### Table of elastic constant C33 and bulk modulus for crystals of two elements

I calculated elastic constant C33 and bulk modulus for 21 crystals of two elements with EAM, using LAMMPS. The results are collected in the table below.

| crystal | C33 (GPa) | bulk modulus (GPa) |
|---|---|---|
| Al6Ag (R-3) | 130.31 | 89 |
| AgAu (P4/mmm) | 149.51 | 137 |
| CuAg (P4/mmm) | 149.11 | 138 |
| Ag2Au5 (R-3m) | 202.47 | 147 |
| Ni5Pd (P-3m1) | 227.61 | 149 |
| Fe4Pd3 (R-3m) | 247.99 | 152 |
| Cu3Pt2 (I4/mmm) | 186.67 | 152 |
| Ag2Au7 (P-31m) | 216.12 | 153 |
| FeNi2 (CdI2 type) | 307.58 | 155 |
| Co3Ag (P-6m2) | 257.65 | 155 |
| Ni3Cu4 (I4/mmm) | 197.40 | 155 |
| Co3Cu (R-3m) | 283.19 | 157 |
| Au3Pd (P-6m2) | 241.05 | 171 |
| Au5Pd3 (I4/mmm) | 198.95 | 176 |
| Ni4Pt (R-3m) | 295.55 | 179 |
| CoNi2 (P-3m1) | 332.16 | 179 |
| Ta8Pd (I4/mmm) | 239.74 | 183 |
| FePd4 (R-3m) | 283.54 | 187 |
| Ta8W (I4/mmm) | 268.38 | 202 |
| Ta2Mo (CdI2 type) | 350.30 | 218 |
| TaW6 (R-3) | 494.35 | 292 |

As a rule, the bulk modulus is higher where the elastic constant C33 is higher, though not in every case. This does not hold for FeNi2 and Ta8Pd. Although FeNi2 has the higher elastic constant C33 (307.58 GPa against 239.74 GPa), its bulk modulus of 155 GPa is lower than that of Ta8Pd, 183 GPa.